# Crystals that contain hafnium, calculated formation energy, mean nearest-neighbour distance and minimum direct gap

The table lists the formation energy, mean nearest-neighbour distance and minimum direct gap of 11 crystals that contain hafnium, calculated with PBE in VASP 6.6.1. The mean atomic mass is not a calculated result. It follows from the formula.

```
crystal,mean atomic mass (u),formation energy (eV/atom),mean nearest-neighbour distance (Å),minimum direct gap (eV)
HfNiSn (half-Heusler),118.63,-0.6287,2.65,1.09
HfTiS4 (P-4m2),59.10,-1.1055,2.48,0.36
Zr2HfGeS8 (P-42m),57.50,-1.0894,2.44,0.77
Zr2HfPb3O9 (P4/mmm),75.10,-2.4921,2.26,2.45
Zr2HfPb3O9 (Amm2),75.10,-2.5291,2.12,2.90
ZrHfSn2O8 (C2/m),52.93,-2.5567,2.09,2.08
HfTiInCuO6 (R3),50.07,-2.3230,2.00,1.09
HfTi3O8 (C2/m),37.51,-3.1504,1.98,1.92
Hf3GeO8 (Pmm2),61.34,-2.9479,1.96,1.98
HfTiGe2O8 (I-4),41.63,-2.3717,1.86,2.59
HfSi2GeO8 (P3m1),36.27,-2.6026,1.67,3.91
```

The tendency is clear but not strict: a larger mean nearest-neighbour distance usually means a higher formation energy. ZrHfSn2O8 goes against this: its mean nearest-neighbour distance is larger than that of HfTiGe2O8 (2.09 Å against 1.86 Å), yet its formation energy is lower (-2.5567 eV/atom against -2.3717 eV/atom). One more exception: for Zr2HfPb3O9 (P4/mmm) the mean nearest-neighbour distance is larger than for HfTiInCuO6, 2.26 Å compared with 2.00 Å, but the formation energy is lower, -2.4921 eV/atom compared with -2.3230 eV/atom. The mean formation energy is -2.6217 eV/atom among the 8 crystals that contain oxygen and -0.9412 eV/atom among the rest. Formation energy ranges from -3.1504 eV/atom for HfTi3O8 to -0.6287 eV/atom for HfNiSn.